### Formation energy and density of states near the Fermi level for a set of crystals of space group R-3m that contain iridium

With PBEsol in VASP, the formation energy and density of states near the Fermi level were calculated for 12 crystals of space group R-3m that contain iridium. The table collects the results. The column for mean atomic mass comes straight from the formula of each crystal, not from the calculations.

| crystal | mean atomic mass (u) | formation energy (eV/atom) | DOS within 0.2 eV of the Fermi level (states/eV per atom) |
|---|---|---|---|
| CoIr | 126 | 0.0498 | 1.37 |
| AgIr | 150 | 0.3611 | 1.28 |
| Ni2Cu2Ir | 87 | 0.0434 | 1.04 |
| CrFeIr4Ge2 | 128 | −0.0032 | 0.90 |
| CdIr4 | 176 | 0.1156 | 0.90 |
| Ir4SiGe | 145 | −0.2238 | 0.87 |
| Ti4FeNiIr2 | 86 | −0.6639 | 0.81 |
| IrMo | 144 | −0.1295 | 0.79 |
| Sc4Ga2PtIr | 88 | −0.8643 | 0.49 |
| CoIrSi2Ge2 | 75 | −0.3473 | 0.38 |
| Zn4CdAu2Ir | 120 | −0.1216 | 0.23 |
| NiIrSi4 | 61 | −0.5073 | 0.22 |

Crystals with a higher density of states near the Fermi level mostly have a higher formation energy as well, though the rule does not hold for every pair. Against this tendency, Ti4FeNiIr2 has a higher density of states near the Fermi level than Zn4CdAu2Ir (0.81 states/eV per atom against 0.23 states/eV per atom) but a lower formation energy (−0.6639 eV/atom against −0.1216 eV/atom). The highest density of states near the Fermi level in the table belongs to CoIr, at 1.37 states/eV per atom, and the lowest to NiIrSi4, at 0.22 states/eV per atom.